### Effective electron mass and band gap computed for crystals that contain germanium

We calculated the effective electron mass and band gap of 6 crystals that contain germanium with TPSS, using VASP. The results are listed below. The crystal structures were relaxed with LDA before these calculations.

```
crystal    structure  electron mass (mₑ)  band gap (eV)
Ge3Sn3N8          Pm                 0.2           0.95
Hf3Ge3N8          Pm                 0.3           1.54
In2SiGeO7         Cm                 0.3           2.91
SiGeSnO6          P2                 0.5           3.36
HfSiGeO6          P2                 0.7           4.95
ZrSiGeO6          P2                 0.8           5.06
```

Crystals with a larger effective electron mass mostly have a larger band gap as well. Of all entries, ZrSiGeO6 has the largest effective electron mass (0.8 mₑ) and Ge3Sn3N8 the smallest effective electron mass (0.2 mₑ).